For each of 19 point defects in crystals that contain magnesium, the table gives the maximum atomic spin moment and maximum gap near the Fermi level as calculated with PBEsol in GPAW.

| crystal | crystal structure | defect | max. spin moment of an atom (μB) | max. gap near the Fermi level (eV) |
|---|---|---|---|---|
| MgSe | zinc blende | Fe-doped, cell of 54 atoms | 3.155 | 1.242 |
| MgMnO3 | R-3 | Mn interstitial, cell of 41 atoms | 2.903 | 0.592 |
| Li6MgCl8 | Fm-3m | Co-doped, cell of 30 atoms | 1.772 | 2.687 |
| MgF2 | Pa-3 | 25% Cu | 0.738 | 3.758 |
| Mg3Zn5O8 | Pm | Cu-doped, cell of 32 atoms | 0.578 | 0.746 |
| Mg4TiSiO8 | P3m1 | 4.17% F | 0.534 | 4.413 |
| MgZnW2O8 | P2 | Zn-on-W antisite (site 1 of 2), cell of 24 atoms | 0.503 | 2.639 |
| MgAlInO4 | R3m | Au-doped, cell of 28 atoms | 0.462 | 0.347 |
| MgSiN2 | P3m1 | Cu-doped, cell of 36 atoms | 0.350 | 0.870 |
| MgZnO2 | Cm | Mg vacancy (site 1 of 3), cell of 23 atoms | 0.247 | 1.907 |
| Mg4TeSe3 | Cm | 8.33% Sb, −1.5% biaxial strain in the (001) plane | 0.235 | 1.176 |
| Mg2ZnCdS4 | Pm | P-doped, cell of 32 atoms | 0.226 | 1.602 |
| Mg4SiGeO8 | P3m1 | Mg vacancy (site 2 of 2), cell of 27 atoms | 0.215 | 3.682 |
| MgAl2H8 | – | Cd-doped, sheet, cell of 44 atoms | 0.200 | 2.640 |
| MgCdTe2 | P-4m2 | 12.5% In | 0.139 | 1.102 |
| MgSnO3 | R-3 | Mg-on-Sn antisite, cell of 40 atoms | 0.139 | 2.663 |
| MgZnSn2O6 | R3 | In-doped, cell of 40 atoms | 0.053 | 1.878 |
| KMgF3 | cubic perovskite | F vacancy, cell of 34 atoms | 0.039 | 5.162 |
| MgZn2Te3 | P3m1 | Zn vacancy (site 4 of 4), cell of 35 atoms | 0.000 | 1.014 |

I see no clear connection between the maximum gap near the Fermi level and the maximum atomic spin moment of these crystals. In this set, Fe-doped MgSe has the largest maximum atomic spin moment and the Zn vacancy in MgZn2Te3 the smallest maximum atomic spin moment, with values of 3.155 μB and 0.000 μB.